## Calculated density of states near the Fermi level, work function and net spin moment per atom for films with (10-11) faces

8 films with (10-11) faces. Columns: density of states near the Fermi level, work function and net spin moment per atom. Values calculated with PBEsol, run in GPAW 26.7.0.

<table>
<tr><th>crystal</th><th>crystal structure</th><th>film</th><th>DOS within 0.2 eV of the Fermi level (states/eV per atom)</th><th>work function (eV)</th><th>net moment per atom (μB)</th></tr>
<tr><td>Fe2Ni(10-11)</td><td>CdI2 type</td><td>9.9 Å</td><td>1.2</td><td>5.01</td><td>2.0</td></tr>
<tr><td>Co6Ir(10-11)</td><td>R-3</td><td>12.5 Å</td><td>1.4</td><td>4.48</td><td>1.5</td></tr>
<tr><td>Fe4Sn3Pb(10-11)</td><td>–</td><td>8 Å, Pb at the surface</td><td>0.9</td><td>4.22</td><td>1.1</td></tr>
<tr><td>FeSn(10-11)</td><td>–</td><td>8 Å, Sn at the surface</td><td>0.9</td><td>4.53</td><td>1.1</td></tr>
<tr><td>InFe4Sn3(10-11)</td><td>–</td><td>8 Å, In at the surface</td><td>1.0</td><td>4.31</td><td>1.0</td></tr>
<tr><td>Fe2O3(10-11)</td><td>R-3c</td><td>7.8 Å</td><td>0.6</td><td>5.19</td><td>0.8</td></tr>
<tr><td>HfFe6Ge6(10-11)</td><td>P6/mmm</td><td>11.3 Å</td><td>0.9</td><td>4.64</td><td>0.7</td></tr>
<tr><td>MnAl2B6(10-11)</td><td>–</td><td>12 Å, Mn at the surface</td><td>0.3</td><td>4.82</td><td>0.3</td></tr>
</table>

- Range of net spin moment per atom: from 0.3 μB for MnAl2B6(10-11) to 2.0 μB for Fe2Ni(10-11).
- In most rows a higher density of states near the Fermi level goes with a larger net spin moment per atom.
- Counterexample: density of states near the Fermi level of InFe4Sn3(10-11) is higher than that of Fe4Sn3Pb(10-11) (1.0 states/eV per atom, 0.9 states/eV per atom), yet the net spin moment per atom of InFe4Sn3(10-11) is smaller (1.0 μB, 1.1 μB).